### Calculated volume per atom and minimum direct gap of crystals of four elements

For 11 crystals of four elements I computed volume per atom and minimum direct gap at the AM05 level in SIESTA. The table gives the values. The mean atomic mass is not a result of the calculations. It follows directly from the formula.

```
crystal,structure,volume per atom (Å³),minimum direct gap (eV),mean atomic mass (u)
AlGaSbAs,P3m1,26.1,0.4,73
NaAl2AgTe4,I-4,32.5,1.6,87
Y2ScAlO6,P-6m2,12.6,3.1,35
MgPb2Se2S,Immm,25.8,1.2,105
Al2GaBN4,I-42m,9.4,3.0,24
Hf2SiGeO8,P-4m2,24.3,4.9,49
Ag2GePbTe4,Ama2,30.8,0.5,126
AlGa3In4N8,Pm,13.5,0.5,50
HfGeSn2O8,Cm,13.4,1.9,51
InCd2AgSe4,I-42m,28.1,0.3,95
Na2PNO6,Pm,14.3,2.9,19
```

On the whole, a larger volume per atom goes with a higher mean atomic mass in this table. NaAl2AgTe4 and MgPb2Se2S are an exception. NaAl2AgTe4 has the larger volume per atom (32.5 Å³ against 25.8 Å³). Yet its mean atomic mass is lower, at 87 u against 105 u. Likewise, Hf2SiGeO8 does not follow the tendency when compared with HfGeSn2O8. With 24.3 Å³ it has the larger volume per atom (against 13.4 Å³ for HfGeSn2O8), while its mean atomic mass is lower than that of HfGeSn2O8, at 49 u versus 51 u. The largest volume per atom in the table belongs to NaAl2AgTe4 (32.5 Å³), the smallest to Al2GaBN4 (9.4 Å³). I separated the 3 crystals that contain silver from the rest. Their mean volume per atom is 30.5 Å³, that of the rest 17.4 Å³.